The table below lists the maximum gap near the Fermi level and maximum atomic spin moment of 8 nitrogen interstitials, calculated with LDA in SIESTA 5.4.2. I should mention that the geometries were relaxed with PBEsol before these calculations were done.

```json
[
  {"crystal": "GaAl3N4", "crystal structure": "Pm-3m", "defect": "N interstitial, cell of 33 atoms", "max. gap near the Fermi level (eV)": 1.1, "max. spin moment of an atom (μB)": 0.254},
  {"crystal": "HfSi5N8", "crystal structure": "I-4", "defect": "N interstitial, cell of 29 atoms", "max. gap near the Fermi level (eV)": 1.9, "max. spin moment of an atom (μB)": 0.343},
  {"crystal": "Si3Ge3N8", "crystal structure": "R3", "defect": "N interstitial, cell of 29 atoms", "max. gap near the Fermi level (eV)": 1.1, "max. spin moment of an atom (μB)": 0.362},
  {"crystal": "GaInN2", "crystal structure": "P3m1", "defect": "N interstitial, cell of 37 atoms", "max. gap near the Fermi level (eV)": 0.5, "max. spin moment of an atom (μB)": 0.424},
  {"crystal": "Si3N4", "crystal structure": "I-43d", "defect": "N interstitial, cell of 29 atoms", "max. gap near the Fermi level (eV)": 2.1, "max. spin moment of an atom (μB)": 0.424},
  {"crystal": "Si5GeN8", "crystal structure": "I-4", "defect": "N interstitial, cell of 29 atoms", "max. gap near the Fermi level (eV)": 1.6, "max. spin moment of an atom (μB)": 0.436},
  {"crystal": "GaN", "crystal structure": "wurtzite", "defect": "N interstitial, cell of 37 atoms", "max. gap near the Fermi level (eV)": 0.5, "max. spin moment of an atom (μB)": 0.451},
  {"crystal": "AlN", "crystal structure": "wurtzite", "defect": "N interstitial, cell of 37 atoms", "max. gap near the Fermi level (eV)": 2.4, "max. spin moment of an atom (μB)": 0.467}
]
```

If you separate the 3 crystals that contain gallium from the others, the mean maximum gap near the Fermi level comes to 0.7 eV for them and 1.8 eV for the rest. Comparing the maximum atomic spin moment with the maximum gap near the Fermi level, there is no clear relation between them for this set of crystals.